Lattice parameter b and Fermi velocity of crystals of space group Cmm2 from calculation

The table below lists the lattice parameter b and Fermi velocity of 9 crystals of space group Cmm2. I calculated all values with PBEsol in the unnamed code.

```
crystal    b (Å)  mean Fermi velocity (×10⁵ m/s)
TaNbW2    4.5631                            5.93
TaAgW2    4.4505                            4.83
TiVSiGe   4.3638                            3.08
TaNbMo2   4.5768                            6.15
TiTaW2    4.5380                            3.70
HfTiSiGe  4.5701                            3.69
TiTaMo2   4.5545                            3.79
TaWMo2    4.5040                            7.08
TiNbSiGe  4.5929                            4.09
```

The Fermi velocity ranges from 3.08 ×10⁵ m/s for TiVSiGe to 7.08 ×10⁵ m/s for TaWMo2. In this table I see no clear relation between the lattice parameter b and the Fermi velocity. The 5 crystals that contain titanium have a mean Fermi velocity of 3.67 ×10⁵ m/s, the others one of 6.00 ×10⁵ m/s.